This data set lists the surface energy and mean nearest-neighbour distance of 12 films with (010) faces that contain oxygen. All values were calculated with MACE-MPA-0+D3(BJ) in MACE.

| crystal | crystal structure | film | surface energy (J/m²) | mean nearest-neighbour distance (Å) |
|---|---|---|---|---|
| BiSbO4(010) | Cmmm | 11.2 Å | 0.639 | 2.0656 |
| Na2SeO4(010) | Fddd | 10.4 Å | 0.657 | 1.8594 |
| BaSr4O5(010) | Immm | 10.4 Å | 0.684 | 2.5278 |
| Nb2O5(010) | Pmmn | 19.3 Å | 0.908 | 1.8860 |
| ZnCdO2(010) | Pmc2_1 | 6.1 Å | 0.926 | 1.9938 |
| TiGeO4(010) | Cmmm | 6.4 Å | 0.941 | 1.8537 |
| Au2O3(010) | Fdd2 | 9.6 Å | 1.288 | 1.9951 |
| MgZnO2(010) | Pmc2_1 | 16.8 Å | 1.559 | 1.9545 |
| SrCa3O4(010) | C2/m | 8.6 Å | 1.687 | 2.3200 |
| ZrHfO4(010) | Pc | 15.1 Å | 1.916 | 2.0787 |
| SiO2(010) | Pna2_1 | 14.1 Å | 2.028 | 1.6075 |
| LiTaO3(010) | Cmcm | 3.8 Å | 2.994 | 1.9178 |

At 2.994 J/m², the surface energy of LiTaO3(010) is the highest in the table, whereas that of BiSbO4(010), at 0.639 J/m², is the lowest. Within this table, mean nearest-neighbour distance and surface energy show no clear relationship. For Nb2O5(010) and LiTaO3(010), the mean nearest-neighbour distance is much the same, 1.8860 Å as against 1.9178 Å. The surface energy is not: 0.908 J/m² for Nb2O5(010) and 2.994 J/m² for LiTaO3(010).